Table of densities of states near the Fermi level for crystals that contain selenium

This page collects calculated densities of states near the Fermi level for 15 crystals that contain selenium. The calculations used PBEsol in GPAW. The column for mean atomic mass comes from the formula alone.

```
crystal	structure	DOS within 0.2 eV of the Fermi level (states/eV per atom)	mean atomic mass (u)
Al4TeSeS2	Fmm2	0.101	47.3
InCuSe2	R3m	0.129	84.1
HgPbSe2	R-3m	0.181	141.4
AuBiSeS	R3m	0.214	129.2
Li2TiPbSe4	Pmm2	0.242	73.1
InAgSeS	R3m	0.261	83.4
TlAgSe2	P3m1	0.270	117.5
TlAgSe2	R3m	0.283	117.5
ScBSe3	I-4m2	0.314	58.5
HgSnTeSe	R3m	0.392	131.5
GaTlTeSe	P4mm	0.410	120.2
MgHfCu2Se4	P-3m1	0.455	80.7
NiPdTe2Se2	P2/m	0.482	96.4
CdHgTeSe	R3m	0.492	129.9
Li2NbSe2	P-4m2	0.734	52.9
```

The density of states near the Fermi level does not follow the mean atomic mass in any obvious way. The mean atomic mass of AuBiSeS (129.2 u) is close to that of CdHgTeSe (129.9 u). The density of states near the Fermi level, however, is 0.214 states/eV per atom for AuBiSeS and 0.492 states/eV per atom for CdHgTeSe.

Among the entries, 3 contain sulfur. Their density of states near the Fermi level averages 0.192 states/eV per atom, while the other crystals average 0.365 states/eV per atom. The highest density of states near the Fermi level in the table belongs to Li2NbSe2, at 0.734 states/eV per atom. The lowest belongs to Al4TeSeS2, at 0.101 states/eV per atom.